# Data set: gap between filled and empty levels and maximum atomic spin moment of point defects in crystals that contain tantalum

What follows is a table of gap between filled and empty levels and maximum atomic spin moment for 9 point defects in crystals that contain tantalum, computed with SIESTA 5.4.2 at the WC level. The calculations start from crystal structures that had previously been relaxed with PBEsol.

```
crystal    crystal structure                                      defect  gap between filled and empty levels (eV)  max. spin moment of an atom (μB)
Li2TaNbO6                 R3                Nb vacancy, cell of 39 atoms                                      0.00                             0.994
TaFePb2O6              Fm-3m                  Ca-doped, cell of 40 atoms                                      0.00                             3.757
Ba2LaTaO6                R-3                  Hf-doped, cell of 40 atoms                                      0.00                             0.120
Li5TaO5                 C2/m  Li vacancy (site 1 of 3), cell of 32 atoms                                      0.00                             0.129
LiTaO3                   R3c         Ta-on-Li antisite, cell of 40 atoms                                      0.07                             0.726
CaZrTa2O8                 C2                  Mo-doped, cell of 24 atoms                                      0.14                             0.726
MgTa2O6               Pmn2_1                   N-doped, cell of 36 atoms                                      0.55                             0.723
TaBO4               I4_1/amd                   W-doped, cell of 36 atoms                                      0.60                             0.667
LaTaO4                P2_1/c                Ta vacancy, cell of 23 atoms                                      0.85                             0.368
```

There is no evident connection between the gap between filled and empty levels and the maximum atomic spin moment of the crystals listed here. Averaged over the 3 crystals that contain lithium, the gap between filled and empty levels is 0.02 eV. For the remaining crystals the mean is 0.36 eV.